**Crystals of three elements, with calculated density and maximum zone-centre phonon frequency without LO shift**

Calculations with SevenNet-0 in SevenNet gave the density and maximum zone-centre phonon frequency without LO shift shown here. The table contains 12 crystals of three elements.

```
crystal,structure,density (g/cm³),"max. phonon at Γ, no LO shift (cm⁻¹)"
RbLuSe2,R-3m,5.78,158
Zn2PdPt,P4/mmm,12.27,178
FeSiGe,Ima2,6.46,206
Y2Al8Co,P4/mmm,3.79,318
HfTi3S8,P-4m2,4.35,321
MnAl4Ni,I4/mmm,3.98,332
Ba3SnO4,Amm2,5.85,433
Cs3FeF6,Fm-3m,4.24,484
Mg3CuO4,P2/m,4.33,557
NbS2F,Amm2,2.90,571
NbRuO4,P2_1/c,6.74,601
HfTaN2,P-6m2,14.43,624
```

The largest value of the density is 14.43 g/cm³, for HfTaN2. The smallest is 2.90 g/cm³, for NbS2F. No clear link between the maximum zone-centre phonon frequency without LO shift and the density appears in these data.